## Crystals that contain magnesium compared by formation energy and density of states near the Fermi level

Here are 8 crystals that contain magnesium, with their formation energy and density of states near the Fermi level as calculated with PBEsol using Quantum ESPRESSO 7.5. The column for mean atomic mass is the exception here: it is read off the formula, not computed.

| crystal | mean atomic mass (u) | formation energy (eV/atom) | DOS within 0.2 eV of the Fermi level (states/eV per atom) |
|---|---|---|---|
| MgHgTeSe (P4/mmm) | 107.9 | -0.5180 | 0.27 |
| MgZnPt (Imma) | 94.9 | -0.6232 | 0.31 |
| Mg2Sn (P6_3/mmc) | 55.8 | -0.1572 | 0.34 |
| MgZnNi (Imma) | 49.5 | -0.2638 | 0.44 |
| SrMg2Al (P4/mmm) | 40.8 | 0.0322 | 0.64 |
| MgAl2Cu (Cmcm) | 35.5 | -0.1908 | 0.27 |
| MgAl2 (CdI2 type) | 26.1 | 0.0276 | 0.36 |
| Mg2AgH3O (P4/mmm) | 25.1 | -0.5535 | 0.08 |

As a rule, formation energy and density of states near the Fermi level rise together in this table. Mg2Sn and MgZnNi go against this tendency. Mg2Sn has the higher formation energy (-0.1572 eV/atom against -0.2638 eV/atom), yet its density of states near the Fermi level is lower than that of MgZnNi: 0.34 states/eV per atom compared with 0.44 states/eV per atom. Looking at density of states near the Fermi level alone, SrMg2Al leads with 0.64 states/eV per atom, and Mg2AgH3O trails with 0.08 states/eV per atom.